Each of the 9 crystals that contain niobium in the table was calculated with PET-OMat-S in UPET, and the columns give the maximum zone-centre phonon frequency without LO shift and mean nearest-neighbour distance that came out.

```
crystal,structure,"max. phonon at Γ, no LO shift (cm⁻¹)",mean nearest-neighbour distance (Å)
Nb2MnFe,P4/mmm,261.1,2.6585
TiNbAl10,P312,344.6,2.8042
Nb3Co3SiGe2,P-62m,369.3,2.4670
Nb4AsP3,C2,379.2,2.5558
TaNb4N5,I4/mmm,567.3,2.1901
NbSbO4,Cmmm,626.9,2.0606
ZrNb2GeO8,Pmm2,635.7,2.0182
TiTa2Nb2N5,P-6m2,644.4,2.2196
Hf2NbVO8,Pmm2,686.2,2.0311
```

The maximum zone-centre phonon frequency without LO shift spans the range from 261.1 cm⁻¹ for Nb2MnFe to 686.2 cm⁻¹ for Hf2NbVO8. A lower maximum zone-centre phonon frequency without LO shift is usually found in the crystals with a larger mean nearest-neighbour distance, although not in every case. An example that breaks the trend is TiTa2Nb2N5, which has a larger mean nearest-neighbour distance than NbSbO4 (2.2196 Å and 2.0606 Å) but a maximum zone-centre phonon frequency without LO shift that is higher (644.4 cm⁻¹ and 626.9 cm⁻¹). Averaged over the 3 crystals that contain oxygen, the maximum zone-centre phonon frequency without LO shift is 649.6 cm⁻¹. For the remaining crystals the average is 427.6 cm⁻¹.